Outward shift of the neighbours and density of states near the Fermi level for point defects in crystals that contain carbon

The table lists outward shift of the neighbours and density of states near the Fermi level for 10 point defects in crystals that contain carbon. I calculated all values with PBEsol in VASP 6.6.1.

| crystal | crystal structure | defect | mean outward shift of neighbours (Å) | DOS within 0.4 eV of the Fermi level (states/eV per atom) |
|---|---|---|---|---|
| Si7C | P-4m2 | Si-on-C antisite, cell of 32 atoms | 0.294 | 0.088 |
| Al8C3N4 | R-3m | Al-on-C antisite (6-fold site), cell of 45 atoms | 0.249 | 0.085 |
| ZrC | rock salt | Zr vacancy, cell of 31 atoms | 0.100 | 0.265 |
| Zr2Hf2C3N | R-3m | C vacancy (next to 3 Hf and 3 Zr), cell of 31 atoms | 0.064 | 0.216 |
| ZrHf3CN3 | Pmm2 | Zr vacancy, cell of 31 atoms | 0.048 | 0.221 |
| TaC | rock salt | C vacancy, cell of 31 atoms | 0.044 | 0.325 |
| SiPb3C2 | – | Si-on-Pb antisite (next to 1 Si), sheet, cell of 24 atoms | -0.012 | 0.326 |
| Nb2SnC | P6_3/mmc | Nb vacancy, cell of 31 atoms | -0.027 | 0.519 |
| Sr2Lu2P2C | P-6m2 | C-on-P antisite, −0.75% biaxial strain in the (0001) plane, cell of 28 atoms | -0.040 | 0.490 |
| NbSiC2 | R3m | C vacancy (next to 1 Nb and 3 Si), cell of 27 atoms | -0.078 | 0.406 |

The density of states near the Fermi level ranges from 0.085 states/eV per atom for the Al-on-C antisite in Al8C3N4 to 0.519 states/eV per atom for the Nb vacancy in Nb2SnC. Where the density of states near the Fermi level is higher, the outward shift of the neighbours is mostly smaller. Compare the Nb vacancy in Nb2SnC and the C vacancy in NbSiC2. The density of states near the Fermi level of the Nb vacancy in Nb2SnC is higher (0.519 states/eV per atom against 0.406 states/eV per atom), but its outward shift of the neighbours, -0.027 Å, is larger than that of the C vacancy in NbSiC2, -0.078 Å. Mean density of states near the Fermi level: 0.174 states/eV per atom for the 3 crystals that contain nitrogen, 0.346 states/eV per atom for the rest.